**Results for crystals that contain rhenium: density, formation energy and volume per atom**

The table lists the density, formation energy and volume per atom of 11 crystals that contain rhenium, as calculated with SevenNet-l3i5 in SevenNet. The mean atomic mass is derived from the chemical formula rather than from the calculations.

| crystal | density (g/cm³) | formation energy (eV/atom) | mean atomic mass (u) | volume per atom (Å³) |
|---|---|---|---|---|
| LiReO4 (Fd-3m) | 4.925 | −1.779 | 42.9 | 14.4 |
| SrCaScReO6 (F-43m) | 5.780 | −2.603 | 45.5 | 13.1 |
| Mn3In4Ni8Re (Pm-3m) | 9.539 | −0.006 | 80.0 | 13.9 |
| ReMoP2 (P-3m1) | 9.893 | −0.421 | 86.0 | 14.4 |
| ZrHfRe2Si2 (P-62m) | 12.004 | −0.784 | 116.4 | 16.1 |
| TaReB4 (P-6m2) | 12.017 | −0.335 | 68.4 | 9.5 |
| Zr2VRe3 (P6_3/mmc) | 12.592 | −0.380 | 132.0 | 17.4 |
| Fe3Re (P6_3/mmc) | 12.880 | −0.078 | 88.4 | 11.4 |
| RuRe (P-3m1) | 16.595 | −0.022 | 143.6 | 14.4 |
| NbRe3 (Cmmm) | 17.277 | −0.049 | 162.9 | 15.7 |
| ReW (CsCl type) | 19.816 | 0.038 | 185.0 | 15.5 |

Of the listed crystals, ReW has the highest formation energy, at 0.038 eV/atom, and SrCaScReO6 the lowest, at −2.603 eV/atom. Crystals with a higher formation energy mostly have a higher density as well. Not all crystals follow this pattern. For Mn3In4Ni8Re, the formation energy is −0.006 eV/atom and thus higher than the −0.380 eV/atom of Zr2VRe3, while the density of Mn3In4Ni8Re (9.539 g/cm³) is lower than that of Zr2VRe3 (12.592 g/cm³).